Calculations with FLEUR MaX-R8.1 at the LDA level furnish the density of states near the Fermi level and Fermi velocity of the 18 crystals that contain nickel collected in the following table. All structures had been relaxed beforehand at the PBE level. It should be borne in mind that the mean atomic mass follows from the formula rather than from the calculations.

```
crystal              mean atomic mass (u)  DOS within 0.2 eV of the Fermi level (states/eV per atom)  mean Fermi velocity (×10⁵ m/s)
AlNi (CsCl type)                    42.84                                                       0.42                           7.349
Ga2NiAg (Amm2)                      76.50                                                       0.43                           6.900
NiAuSn2 (P-3m1)                    123.27                                                       0.50                           6.888
InNi (WC type)                      86.76                                                       0.64                           5.065
NiCu3 (Cu3Au type)                  62.33                                                       0.55                           4.629
Ni3Sn (Fm-3m)                       73.70                                                       0.72                           4.611
NiCu2 (I4/mmm)                      61.93                                                       0.66                           4.510
NiSe (NiAs type)                    68.83                                                       0.66                           4.085
CoNiW2 (Pmmm)                      121.33                                                       0.74                           3.771
CoNiMo2 (Pmmm)                      77.38                                                       0.84                           3.505
Mn2NiAg (P4/mmm)                    69.11                                                       0.78                           3.223
MnNi (P4/mmm)                       56.82                                                       0.84                           3.136
CoNiPd (P3m1)                       74.68                                                       1.30                           2.877
CoNi2Pd (P-6m2)                     70.68                                                       1.33                           2.610
NbNiWMo (F-43m)                    107.85                                                       1.24                           2.586
NiPd3 (Cu3Au type)                  94.49                                                       1.92                           2.494
Fe2CoNi (P2/m)                      57.33                                                       1.11                           2.359
V2Ni (antifluorite)                 53.53                                                       1.92                           2.269
```

At 7.349 ×10⁵ m/s, the Fermi velocity of AlNi is the highest in the table, whereas that of V2Ni, at 2.269 ×10⁵ m/s, is the lowest. On the whole, crystals with a higher Fermi velocity have a lower density of states near the Fermi level, though the tendency is not without exceptions. Compare CoNi2Pd with Fe2CoNi. With 2.610 ×10⁵ m/s against 2.359 ×10⁵ m/s, CoNi2Pd has a higher Fermi velocity, yet its density of states near the Fermi level of 1.33 states/eV per atom is higher than the 1.11 states/eV per atom of Fe2CoNi. The 3 crystals that contain palladium have a mean Fermi velocity of 2.660 ×10⁵ m/s, the remainder one of 4.326 ×10⁵ m/s.